### Crystals of space group I-42m: calculated band gaps

The band gaps given here for 7 crystals of space group I-42m are results of LDA calculations run in Quantum ESPRESSO 7.5. The geometries used here come from an earlier relaxation with PBEsol. The mean atomic mass is given by the composition and needs no calculation.

```
crystal     band gap (eV)  mean atomic mass (u)
LiAg2PS4            1.531                    48
NaAg2PS4            1.373                    50
KAg2PS4             1.064                    52
HfSn3O8             1.748                    55
RbAg2PS4            1.025                    58
CsAg2PS4            1.024                    63
CdCu2SiTe4          0.300                    97
```

The band gap tends to fall as the mean atomic mass rises across the table. HfSn3O8 has a higher mean atomic mass than NaAg2PS4, 55 u against 50 u. Its band gap is nevertheless larger, 1.748 eV against 1.373 eV.